## Data on density, shear modulus and maximum zone-centre phonon frequency without LO shift for crystals of space group P-6m2 that contain copper

Listed below are 12 crystals of space group P-6m2 that contain copper with their density, shear modulus and maximum zone-centre phonon frequency without LO shift, as obtained from MACE-MPA-0 calculations in MACE.

```
crystal     density (g/cm³)  shear modulus (GPa)  max. phonon at Γ, no LO shift (cm⁻¹)
Co2NiCu                 8.9                   79                                   262
Cu3Ru                   9.6                   58                                   224
Cu3Au3Sn2              12.1                   10                                   164
Ga2CuAuO4               8.0                   46                                   638
La2CuAgSi2              6.1                   32                                   261
GaInCu2Pd2              9.6                   34                                   235
CuRu3                  11.2                  123                                   210
CuAgBi2O4               7.5                   19                                   587
CoCu3                   8.9                   50                                   237
LiIn2Cu3                6.3                    8                                   271
CuAuSn2                 9.6                   19                                   203
Ga2Cu3Ag3               8.9                   28                                   195
```

The density is highest for Cu3Au3Sn2 (12.1 g/cm³) and lowest for La2CuAgSi2 (6.1 g/cm³). Crystals with a higher maximum zone-centre phonon frequency without LO shift tend to have a lower density.

The tendency does not hold in every case. Compare Cu3Ru and Ga2Cu3Ag3: the former has the higher maximum zone-centre phonon frequency without LO shift (224 cm⁻¹ against 195 cm⁻¹), but its density is higher (9.6 g/cm³ against 8.9 g/cm³). The 3 crystals that contain silver have a mean density of 7.5 g/cm³, the remaining ones a mean of 9.4 g/cm³.